Calculated mean nearest-neighbour distance and surface energy for films with (11-20) faces

The table lists 8 films with (11-20) faces with their mean nearest-neighbour distance and surface energy. Every value comes from my PET-MAD-S 1.6 calculations in UPET 0.3.1.

| crystal | crystal structure | film | mean nearest-neighbour distance (Å) | surface energy (J/m²) |
|---|---|---|---|---|
| CdAg(11-20) | WC type | 9.0 Å | 2.85 | 0.8 |
| AuPdSn2(11-20) | P-3m1 | 8.3 Å | 2.71 | 0.9 |
| TiTaNbC3(11-20) | P3m1 | 4.6 Å | 2.15 | 3.9 |
| Cs4CuRhC4(11-20) | P-3m1 | 11.2 Å | 2.13 | 0.2 |
| ScNbC2(11-20) | R-3m | 9.5 Å | 2.13 | 3.0 |
| ZnSnTeC(11-20) | R3m | 5.7 Å | 2.09 | 0.4 |
| TiNbCN(11-20) | R3m | 6.1 Å | 2.05 | 3.1 |
| GeSiC2(11-20) | R3m | 7.9 Å | 1.70 | 2.0 |

The spread in mean nearest-neighbour distance is set by CdAg(11-20), at 2.85 Å, and GeSiC2(11-20), at 1.70 Å. Surface energy and mean nearest-neighbour distance don't seem to be connected here in any obvious way.